Below are band gaps for 9 crystals that contain hafnium. The values come from evGW@r2SCAN calculations run in VASP. The crystal structures were relaxed beforehand with r2SCAN. Mean atomic mass is a property of the formula, not a result of these runs.

| crystal | mean atomic mass (u) | band gap (eV) |
|---|---|---|
| HfZnO3 (R-3) | 58.37 | 6.47 |
| HfO2 (P2_1/c) | 70.16 | 6.43 |
| Hf3SnO8 (P2) | 65.18 | 6.39 |
| Ba2HfTiO6 (P4mm) | 59.70 | 5.13 |
| Ba2HfTiO6 (Fm-3m) | 59.70 | 4.71 |
| Hf3GeO8 (Pmmm) | 61.34 | 4.08 |
| HfSnPb2O6 (P4/mmm) | 80.76 | 2.79 |
| HfSnS4 (P-4m2) | 70.91 | 2.39 |
| Hf3SnS8 (P2) | 75.89 | 1.23 |

Of all entries, HfZnO3 shows the largest band gap (6.47 eV) and Hf3SnS8 the smallest (1.23 eV). As a rule, where the band gap is larger, the mean atomic mass is lower. HfO2 and Ba2HfTiO6 (Fm-3m) go against this. HfO2 has the larger band gap (6.43 eV against 4.71 eV), yet its mean atomic mass is higher: 70.16 u against 59.70 u. Mean band gap: 3.20 eV for the 4 crystals that contain tin, 5.36 eV for the others. The band gap of HfZnO3 (6.47 eV) hardly differs from that of HfO2 (6.43 eV). Their mean atomic mass, at 58.37 u and 70.16 u, differs a good deal.